Listed here are lattice parameter a and density for 15 crystals of the Cu3Au type. The values were obtained from calculations with PBEsol in VASP. Values of mean atomic mass are taken from the formula and were not calculated.

| crystal | a (Å) | mean atomic mass (u) | density (g/cm³) |
|---|---|---|---|
| CsRb3 | 7.16 | 97.3 | 1.8 |
| ScGa3 | 4.05 | 63.5 | 6.3 |
| Ba3Ca | 6.01 | 113.0 | 3.5 |
| Al3Cu | 3.89 | 36.1 | 4.1 |
| TaSi3 | 3.86 | 66.3 | 7.7 |
| MnPt3 | 3.87 | 160.0 | 18.3 |
| CdAg3 | 4.11 | 109.0 | 10.5 |
| NbPb3 | 4.64 | 178.6 | 11.9 |
| GaAg3 | 4.04 | 98.3 | 9.9 |
| Rb3Sr | 6.71 | 86.0 | 1.9 |
| Mn3Sb | 3.76 | 71.6 | 9.0 |
| ScAl3 | 4.07 | 31.5 | 3.1 |
| Pt3Ir | 3.90 | 194.4 | 21.8 |
| Cd3Ir | 4.11 | 132.4 | 12.7 |
| TiCo3 | 3.52 | 56.2 | 8.5 |

Where the mean atomic mass is higher, the density is usually higher too. Not all crystals follow this pattern. For CsRb3, the mean atomic mass is 97.3 u and thus higher than the 56.2 u of TiCo3, while the density of CsRb3 (1.8 g/cm³) is lower than that of TiCo3 (8.5 g/cm³).

That CsRb3 is less dense than TiCo3 despite heavier atoms is due to the room the atoms take up. Each occupies 91.95 Å³, compared with 10.95 Å³ in TiCo3, and density is mean atomic mass over volume per atom. The crystals CsRb3 and GaAg3 have nearly the same mean atomic mass (97.3 u and 98.3 u) but clearly different values of density (1.8 g/cm³ and 9.9 g/cm³).